**Table of mean nearest-neighbour distance and lattice parameter c for crystals of space group R3m that contain selenium**

I calculated the mean nearest-neighbour distance and lattice parameter c of 6 crystals of space group R3m that contain selenium with PBE+D3 in Quantum ESPRESSO, and the table below lists the results. Unlike the other columns, the mean atomic mass needs no calculation, since the formula fixes it.

```
crystal    mean atomic mass (u)  mean nearest-neighbour distance (Å)   c (Å)
BiSbTe2Se                   133                                3.032  29.794
Sb2TeSe2                    106                                2.923  28.966
Hg2TeSe                     152                                2.710  22.050
Cd2TeSe                     108                                2.695  21.919
GaInSe2                      86                                2.575  24.605
Zn2TeSe                      84                                2.499  20.378
```

BiSbTe2Se has the largest mean nearest-neighbour distance in the table, 3.032 Å, and Zn2TeSe the smallest, 2.499 Å. Crystals with a larger mean nearest-neighbour distance mostly have a larger lattice parameter c as well, though not without exceptions. Hg2TeSe does not fit this: its mean nearest-neighbour distance is larger than that of GaInSe2 (2.710 Å against 2.575 Å), yet its lattice parameter c is smaller (22.050 Å against 24.605 Å). Along Zn2TeSe 2.499 Å, Cd2TeSe 2.695 Å, Hg2TeSe 2.710 Å, each step down the group raises the mean nearest-neighbour distance.